## Point defects in crystals that contain titanium: calculated maximum gap near the Fermi level and distance to the site's neighbours

This table collects our PBE results for the maximum gap near the Fermi level and distance to the site's neighbours of 9 point defects in crystals that contain titanium. We run all calculations in VASP.

| crystal | crystal structure | defect | max. gap near the Fermi level (eV) | mean distance to neighbours (Å) |
|---|---|---|---|---|
| HfTiGe2O8 | I-4m2 | Al-doped, cell of 24 atoms | 2.7 | 1.7779 |
| BaSrTi2O6 | Cm | 4.17% N | 1.4 | 2.0165 |
| Mg2TiGeO6 | R3 | Ga-doped, cell of 40 atoms | 3.2 | 2.0299 |
| TiSi2O6 | C222 | In-doped, cell of 36 atoms | 3.8 | 2.0300 |
| TiCoO3 | R-3 | Hf-doped, cell of 40 atoms | 0.4 | 2.0849 |
| TiO2 | Pbcn | F-doped, cell of 24 atoms | 2.5 | 2.1386 |
| Sr2HfTiO6 | I4/m | F-doped, cell of 30 atoms | 2.9 | 2.1976 |
| ZrTiPb2O6 | P4mm | 16.7% Cl | 1.9 | 2.4849 |
| TiZnCl2O2 | – | Br-doped, sheet, cell of 24 atoms | 2.2 | 2.6221 |

No clear tendency connects distance to the site's neighbours and maximum gap near the Fermi level in the table. With almost equal distance to the site's neighbours, 2.0165 Å for BaSrTi2O6 with 4.17% N and 2.0300 Å for In-doped TiSi2O6, the two crystals still differ clearly in maximum gap near the Fermi level (1.4 eV and 3.8 eV). In-doped TiSi2O6 has the largest maximum gap near the Fermi level in the table, 3.8 eV, and Hf-doped TiCoO3 has the smallest maximum gap near the Fermi level, 0.4 eV.